### Calculated density, elastic constant C13 and elastic constant C33 of crystals that contain sodium

Here we give the density, elastic constant C13 and elastic constant C33 of 18 crystals that contain sodium. The values come from SevenNet-l3i5 calculations in SevenNet.

| crystal | structure | density (g/cm³) | C13 (GPa) | C33 (GPa) |
|---|---|---|---|---|
| NaLaHf2O6 | P4/mmm | 7.4 | 105.37 | 338 |
| NaYSn2O6 | P4/mmm | 5.6 | 89.70 | 298 |
| KNaNb2O6 | R3m | 4.3 | 71.33 | 188 |
| NaCuF2 | P4/mmm | 4.3 | 49.73 | 101 |
| NaAlO2 | R-3m | 3.5 | 47.10 | 275 |
| NaCu3O2 | R-3m | 4.5 | 45.59 | 67 |
| Na3Ga2In3N6 | P-6 | 5.0 | 39.14 | 127 |
| NaCuRe2O8 | I-4 | 5.3 | 38.63 | 42 |
| BaNaVF6 | P312 | 3.5 | 36.15 | 56 |
| NaAuO | P4/mmm | 8.1 | 27.09 | 320 |
| Na3Ga2Tl3N6 | P-6 | 6.6 | 26.48 | 132 |
| Na3LiO2 | R-3m | 1.6 | 25.44 | 40 |
| Na2ZnPt | P4/mmm | 6.4 | 25.35 | 134 |
| Na2SnPbO4 | P-6m2 | 5.5 | 22.63 | 134 |
| K2Na3F5 | R-3m | 2.6 | 21.95 | 65 |
| Na2OsSe4 | P-62m | 5.7 | 21.33 | 33 |
| NaReO4 | I4_1/a | 5.1 | 17.40 | 38 |
| Na3AsS4 | P-42_1c | 2.4 | 10.74 | 30 |

NaLaHf2O6 has the highest elastic constant C13 in the table, 105.37 GPa. Na3AsS4 has the lowest, 10.74 GPa. The elastic constant C33 and the elastic constant C13 tend to rise together. A higher elastic constant C33 usually comes with a higher elastic constant C13.

Compare NaAuO and NaCuF2: elastic constant C33 320 GPa and 101 GPa, elastic constant C13 27.09 GPa and 49.73 GPa. Here the crystal with the higher elastic constant C33 has the lower elastic constant C13, against the trend. The same happens with Na2SnPbO4 and NaCuRe2O8. Here Na2SnPbO4 has the higher elastic constant C33 (134 GPa, while NaCuRe2O8 has 42 GPa). Still, Na2SnPbO4 has the lower elastic constant C13: 22.63 GPa against 38.63 GPa.